The values in the table come from PBE calculations in FLEUR MaX-R8.1 and give the maximum atomic spin moment, degree of spin polarisation near the Fermi level and density of states near the Fermi level of 10 crystals of space group P4/mmm that contain cobalt. For the structures, we rely on a prior relaxation with PBEsol.

| crystal | max. spin moment of an atom (μB) | degree of spin polarisation (%) | DOS within 0.2 eV of the Fermi level (states/eV per atom) |
|---|---|---|---|
| Mn5Co4Pd | 3.335 | 69.3 | 0.7 |
| Mn5Co4Pt | 3.262 | 76.5 | 0.7 |
| Mn5Co4Ni | 3.113 | 63.8 | 0.8 |
| Fe3Co2Ni | 2.758 | 72.8 | 1.0 |
| Fe2CoPd | 2.756 | 64.5 | 0.9 |
| Co3PdPt2 | 1.899 | 68.0 | 1.1 |
| Co5Ni2Pt3 | 1.844 | 71.4 | 1.3 |
| MnCo7 | 1.733 | 25.6 | 1.4 |
| CoCu3 | 1.657 | 56.5 | 0.7 |
| Co5Si3Ge2 | 0.585 | 25.5 | 0.6 |

We find no clear connection between the density of states near the Fermi level and the degree of spin polarisation near the Fermi level of these crystals. MnCo7 has the highest density of states near the Fermi level in the table, 1.4 states/eV per atom, and Co5Si3Ge2 has the lowest, 0.6 states/eV per atom.